**Results for crystals with the cubic perovskite structure that contain fluorine: band gaps**

Here the calculated band gaps are shown for 11 crystals with the cubic perovskite structure that contain fluorine. The values come from HSE06 calculations carried out in VASP. The calculations start from structures that were relaxed earlier with r2SCAN. Unlike the other columns, the mean atomic mass needs no calculation, since it is fixed by the formula alone.

```
crystal,mean atomic mass (u),band gap (eV)
RbHgF3,68.61,2.31
BaAgF3,60.44,1.86
KPtF3,58.23,0.00
RbCdF3,50.97,5.21
KCdF3,41.70,5.09
KPdF3,40.50,0.00
BaLiF3,40.25,8.79
RbMgF3,33.35,9.64
KZnF3,32.29,6.26
KNiF3,30.96,6.25
KMgF3,24.08,9.65
```

In this table, a larger band gap mostly goes along with a lower mean atomic mass. One exception is RbHgF3 compared with KPdF3: its band gap is larger, 2.31 eV against 0.00 eV, but its mean atomic mass of 68.61 u is higher than the 40.50 u of KPdF3.